### Computed density and volume per atom for crystals that contain silicon

For 9 crystals that contain silicon, the table gives the density and volume per atom. These are calculated values, obtained with PBE in GPAW. The mean atomic mass is included for reference and follows from the formula, not from any calculation.

```
crystal       structure  mean atomic mass (u)  density (g/cm³)  volume per atom (Å³)
Ti3SiO8            C2/m                    25              4.1                 10.03
CrSi2            P6_222                    36              5.0                 11.94
Ti2VMoSi8          C222                    39              4.7                 13.69
Si2Sn      antifluorite                    58              4.1                 23.47
Si2GeSn             R3m                    62              4.1                 24.82
CeCo2Si2         I4/mmm                    63              6.8                 15.26
Sr2Si              Pnma                    68              3.4                 33.54
BaIn4Si3         P4/mmm                    85              5.4                 26.19
HfSiSe           P4/nmm                    95              8.3                 19.14
```

The volume per atom is largest for Sr2Si, with 33.54 Å³, and smallest for Ti3SiO8, with 10.03 Å³. There is a tendency for the mean atomic mass and the volume per atom to rise together, so a higher mean atomic mass usually comes with a larger volume per atom. One exception is CeCo2Si2, with a mean atomic mass of 63 u and a volume per atom of 15.26 Å³, compared with Si2Sn, with a mean atomic mass of 58 u and a volume per atom of 23.47 Å³. Its mean atomic mass is higher, but its volume per atom is smaller. For Si2GeSn and CeCo2Si2, the mean atomic mass hardly differs (62 u against 63 u), whereas the volume per atom does (24.82 Å³ against 15.26 Å³).